Calculated substitution energy, change in volume per atom and distance to the site's neighbours of aluminium-doped crystals

Values of substitution energy, change in volume per atom and distance to the site's neighbours for 12 aluminium-doped crystals are given below. They were calculated with VASP at the PBE level.

```
crystal,crystal structure,defect,substitution energy (eV),change in volume (%),mean distance to neighbours (Å)
TaSiC2,R3m,"Al-doped, cell of 28 atoms",-0.42,1.06,2.07
MoSn3S8,R-3m,"Al-doped, cell of 24 atoms",-1.26,-2.50,2.47
InSb,wurtzite,"Al-doped, cell of 36 atoms",-0.02,-1.05,2.73
ZnHgTeS,R3m,"Al-doped, cell of 28 atoms",-1.14,-0.60,2.42
Si3Ge,R3m,"Al-doped, cell of 28 atoms",0.83,0.52,2.44
Zn3Si2GeN6,P31m,"Al-doped, cell of 36 atoms",-0.65,0.22,1.93
InAs,zinc blende,"Al-doped, cell of 32 atoms",-0.40,-1.47,2.52
SiC,P6_3mc,"Al-doped, cell of 32 atoms",1.62,1.02,1.99
Si3GeO8,P1,"Al-doped, cell of 24 atoms",2.28,2.71,1.75
ZnSiN2,Pna2_1,"Al-doped, cell of 32 atoms",1.88,1.26,1.87
SiGe3,P3m1,"Al-doped, cell of 36 atoms",0.10,0.49,2.48
YSc2In2N5,R-3m,"Al-doped, cell of 30 atoms",-2.13,-2.30,2.20
```

Where the distance to the site's neighbours is larger, the change in volume per atom is mostly smaller. The tendency does not hold for Al-doped SiGe3 and Al-doped YSc2In2N5. Here Al-doped SiGe3 has the larger distance to the site's neighbours, 2.48 Å against 2.20 Å, but a larger change in volume per atom, 0.49 % against -2.30 %. Al-doped InSb has the largest distance to the site's neighbours in the table, at 2.73 Å. Al-doped Si3GeO8 has the smallest, at 1.75 Å. Compare Al-doped MoSn3S8 (distance to the site's neighbours 2.47 Å, change in volume per atom -2.50 %) with Al-doped SiGe3 (distance to the site's neighbours 2.48 Å, change in volume per atom 0.49 %). The distances to the site's neighbours are close, the changes in volume per atom clearly differ.

The energies below are for neutral defects, with atoms exchanged with the pure elements.